Crystals of space group R-3m: lattice parameter a and Fermi velocity

Using VASP with LAK, we computed the lattice parameter a and Fermi velocity of 11 crystals of space group R-3m. The table gives the values.

```json
[
  {"crystal": "NiCu", "a (Å)": 2.5260, "mean Fermi velocity (×10⁵ m/s)": 3.59},
  {"crystal": "TiMo", "a (Å)": 3.0778, "mean Fermi velocity (×10⁵ m/s)": 4.05},
  {"crystal": "PtRh", "a (Å)": 2.7897, "mean Fermi velocity (×10⁵ m/s)": 4.09},
  {"crystal": "Sc2AsO", "a (Å)": 3.5545, "mean Fermi velocity (×10⁵ m/s)": 4.54},
  {"crystal": "Sc2AsTe", "a (Å)": 4.0328, "mean Fermi velocity (×10⁵ m/s)": 4.56},
  {"crystal": "Sc2AsSe", "a (Å)": 3.9043, "mean Fermi velocity (×10⁵ m/s)": 5.40},
  {"crystal": "Sc2AsS", "a (Å)": 3.8222, "mean Fermi velocity (×10⁵ m/s)": 6.13},
  {"crystal": "CuPt", "a (Å)": 2.7587, "mean Fermi velocity (×10⁵ m/s)": 7.96},
  {"crystal": "AlCu", "a (Å)": 2.7600, "mean Fermi velocity (×10⁵ m/s)": 8.78},
  {"crystal": "MgCd3", "a (Å)": 3.3209, "mean Fermi velocity (×10⁵ m/s)": 11.14},
  {"crystal": "CuSn", "a (Å)": 3.3213, "mean Fermi velocity (×10⁵ m/s)": 12.78}
]
```

Across the table, the Fermi velocity gave no clear indication of the lattice parameter a. Replacing one element by heavier members of its group gave the series Sc2AsO 4.54 ×10⁵ m/s, Sc2AsS 6.13 ×10⁵ m/s, Sc2AsSe 5.40 ×10⁵ m/s, Sc2AsTe 4.56 ×10⁵ m/s. The Fermi velocity did not move consistently in either direction.